# Crystals that contain scandium, with calculated mean nearest-neighbour distance and band gap

The table below lists mean nearest-neighbour distance and band gap for 13 crystals that contain scandium, calculated with r2SCAN in the unnamed code. The column for mean atomic mass is obtained from the formula of each crystal and not from the calculations.

```
crystal            mean nearest-neighbour distance (Å)  band gap (eV)  mean atomic mass (u)
ScOs2 (P6_3/mmc)                                 2.692            0.0                 141.8
ScHfSb (P4/nmm)                                  2.953            0.0                 115.1
Sc4GaPt3 (R-3m)                                  2.808            0.0                 104.3
Sc5As4Se (I4/m)                                  2.701            0.0                  60.3
ScGe (Cmcm)                                      2.687            0.0                  58.8
Sc8Te (P-62m)                                    3.055            0.0                  54.1
ScInN2 (P-6m2)                                   2.157            0.6                  46.9
Sc2SeC (R3m)                                     2.245            1.0                  45.2
LaSc3N4 (Cmmm)                                   2.313            0.2                  41.2
YSc4N5 (C2/m)                                    2.229            0.4                  33.9
ScAlGa2N4 (P3m1)                                 1.947            3.0                  33.4
Ca2ScRuO6 (Fm-3m)                                2.103            0.6                  32.2
Sc3Al2N5 (Immm)                                  2.109            1.0                  25.9
```

A larger band gap mostly goes together with a smaller mean nearest-neighbour distance in this table. Against the tendency, Sc2SeC shows a larger band gap than ScInN2 (1.0 eV against 0.6 eV) together with a larger mean nearest-neighbour distance (2.245 Å against 2.157 Å). The mean nearest-neighbour distance ranges from 1.947 Å for ScAlGa2N4 to 3.055 Å for Sc8Te.